Computed maximum shift of a host atom and density of states near the Fermi level for point defects in crystals that contain tin

This brief records the maximum shift of a host atom and density of states near the Fermi level calculated for 15 point defects in crystals that contain tin. All values came from r2SCAN+D3(BJ) calculations run in the unnamed plane-wave code.

| crystal | crystal structure | defect | max. shift of a host atom (Å) | DOS within 0.4 eV of the Fermi level (states/eV per atom) |
|---|---|---|---|---|
| HfNb2SnS8 | P3m1 | S vacancy (site 8 of 8), cell of 47 atoms | 0.761 | 0.334 |
| ZrTaSn2Se8 | P2/m | Zr interstitial, cell of 37 atoms | 0.301 | 0.309 |
| TiPt2SnSe8 | P3m1 | Se vacancy (site 1 of 8), cell of 35 atoms | 0.403 | 0.280 |
| Hf2TaSnS8 | P3m1 | S vacancy (site 7 of 8), cell of 47 atoms | 0.039 | 0.276 |
| Ta2Sn3Se10 | C2/m | Ta vacancy, cell of 29 atoms | 0.425 | 0.275 |
| Nb2Sn2SeS7 | P3m1 | Nb vacancy (next to 3 S and 3 Se), cell of 35 atoms | 0.544 | 0.257 |
| TaSn2Se4S2 | P3m1 | Se-on-S antisite (next to 3 Sn), cell of 36 atoms | 0.036 | 0.237 |
| SiGe2SnSe4S4 | Pm | Sn-on-S antisite (next to 2 Ge and 1 Si), cell of 24 atoms | 0.391 | 0.209 |
| SiGeSn | P3m1 | Ge vacancy (next to 4 Si), cell of 23 atoms | 2.143 | 0.178 |
| Si4Ge3Sn4C5 | Pm | Sn vacancy (site 1 of 4), cell of 31 atoms | 0.302 | 0.172 |
| SnO | P4/nmm | Sn vacancy, +1.2% biaxial strain in the (001) plane, cell of 31 atoms | 0.225 | 0.122 |
| Hf3SnSe8 | P-3m1 | Se vacancy (next to 3 Hf), cell of 35 atoms | 0.401 | 0.122 |
| CdSn5O6 | Pmm2 | O vacancy (site 4 of 4), cell of 23 atoms | 0.541 | 0.110 |
| Pt3SnSe6S2 | P3m1 | S vacancy (next to 3 Sn), cell of 35 atoms | 0.661 | 0.106 |
| Ge2Sn3 | R-3m | Ge-on-Sn antisite (next to 3 Ge and 1 Sn), cell of 30 atoms | 0.156 | 0.059 |

The largest maximum shift of a host atom in the table belonged to the Ge vacancy in SiGeSn (2.143 Å), the smallest to the Se-on-S antisite in TaSn2Se4S2 (0.036 Å). Across the entries, the maximum shift of a host atom and the density of states near the Fermi level varied without a clear pattern between them. For the Nb vacancy in Nb2Sn2SeS7 the maximum shift of a host atom was 0.544 Å and the density of states near the Fermi level 0.257 states/eV per atom. For the O vacancy in CdSn5O6 the maximum shift of a host atom was close, at 0.541 Å, but the density of states near the Fermi level was 0.110 states/eV per atom.